Calculations with G0W0@PBE in VASP 6.6.1 supplied the band gaps for the 8 crystals of two elements listed here. Relaxation of the crystal structures preceded these calculations and was carried out with PBEsol. The column for mean atomic mass stands apart from the others, since it is obtained from the formula alone.

| crystal | structure | band gap (eV) | mean atomic mass (u) |
|---|---|---|---|
| BaS | zinc blende | 4.0 | 85 |
| MgO | P4_2/mnm | 5.7 | 20 |
| ZrO2 | fluorite | 4.8 | 41 |
| KBr | CsCl type | 6.5 | 60 |
| RbCl | CsCl type | 7.7 | 60 |
| BeO | zinc blende | 9.4 | 13 |
| OsP2 | Pnnm | 1.0 | 84 |
| Cs3Bi | Fm-3m | 1.2 | 152 |

The largest band gap in the table belongs to BeO (9.4 eV), the smallest to OsP2 (1.0 eV). Crystals with a larger band gap tend, on the whole, to have a lower mean atomic mass. One departure from the rule concerns RbCl and MgO. Although RbCl has the larger band gap (7.7 eV, compared with 5.7 eV), its mean atomic mass of 60 u is higher than the 20 u of MgO.